Crystals of space group Cmm2: bulk modulus, formation energy, Young's modulus and density

This table gives calculated bulk modulus, formation energy, Young's modulus and density for 8 crystals of space group Cmm2. All values come from MACE-MPA-0 calculations that we run in MACE.

```
crystal	bulk modulus (GPa)	formation energy (eV/atom)	Young's modulus (GPa)	density (g/cm³)
HfSiSn2O8	202	-2.4557	274.48	7.00
ZrSiSn2O8	195	-2.3800	261.30	5.83
TiSiSn2O8	200	-2.3373	282.65	5.65
MgZn3Se2S2	59	-0.8899	67.07	4.04
Zn3CdSe2S2	57	-0.7167	63.99	4.71
Al3InSb2As2	56	-0.2505	66.42	4.39
Al2In2Sb3As	48	-0.1753	55.84	4.83
GaIn3As2N2	77	0.0055	63.13	6.03
```

As a rule, the table shows a higher bulk modulus for crystals whose density is higher. Compared with MgZn3Se2S2, Al2In2Sb3As goes against the trend. It has a higher density, 4.83 g/cm³ instead of 4.04 g/cm³, and still its bulk modulus of 48 GPa is lower than the 59 GPa of MgZn3Se2S2. We find a further exception in GaIn3As2N2 and TiSiSn2O8. Although GaIn3As2N2 has the higher density (6.03 g/cm³ for GaIn3As2N2, 5.65 g/cm³ for TiSiSn2O8), its bulk modulus of 77 GPa is lower than the 200 GPa of TiSiSn2O8.